Unnamed-code calculations at the PBE level gave the elastic constant C33, elastic constant C12 and mean nearest-neighbour distance of the 16 crystals that contain iodine listed here.

```
crystal       structure  C33 (GPa)  C12 (GPa)  mean nearest-neighbour distance (Å)
Hf2Sn2PI           P4mm      188.4      69.06                               2.8850
K2CaIN           P4/mmm       87.9       4.38                               2.8360
CaAg2IN          P4/mmm       86.8      58.69                               2.5067
Ag3SI                R3       50.3      38.68                               2.6571
Ag3IBr2           P-3m1       46.8      31.56                               2.9602
Hf2Si2PI           P4mm       37.9      45.85                               2.6850
LiI3O8              P-4       34.7      26.29                               1.8849
Cs2RbGe3I9        P-3m1       28.5      10.19                               3.2389
Na3LiI4            R-3m       28.1      11.19                               3.1836
Cs2HgPdI6        I4/mmm       24.5       8.45                               3.0009
Cs2RbI3          I4/mmm       19.9       8.83                               3.8187
K3IBr2            P-3m1       18.6       7.02                               3.4069
K3SI                 R3       14.6       5.12                               3.1795
CaZnPI              R3m        4.5      20.06                               2.7261
CaZnAsI             R3m        3.3      19.09                               2.7892
In2Ag2IBr2Cl       P4mm        2.1      13.15                               2.8946
```

Hf2Sn2PI has the highest elastic constant C12 in the table (69.06 GPa), and K2CaIN has the lowest (4.38 GPa). Where the elastic constant C12 is higher, the mean nearest-neighbour distance is mostly smaller. Compare Na3LiI4 and K2CaIN: the elastic constant C12 is 11.19 GPa against 4.38 GPa, the mean nearest-neighbour distance 3.1836 Å against 2.8360 Å, so Na3LiI4 combines a higher elastic constant C12 with a mean nearest-neighbour distance that is larger. Hf2Sn2PI and LiI3O8 also deviate. The elastic constant C12 of Hf2Sn2PI is higher (69.06 GPa against 26.29 GPa), but its mean nearest-neighbour distance, 2.8850 Å, is larger than the 1.8849 Å of LiI3O8. The elastic constant C12 averages 44.99 GPa over the 3 crystals that contain phosphorus and 18.66 GPa over all others.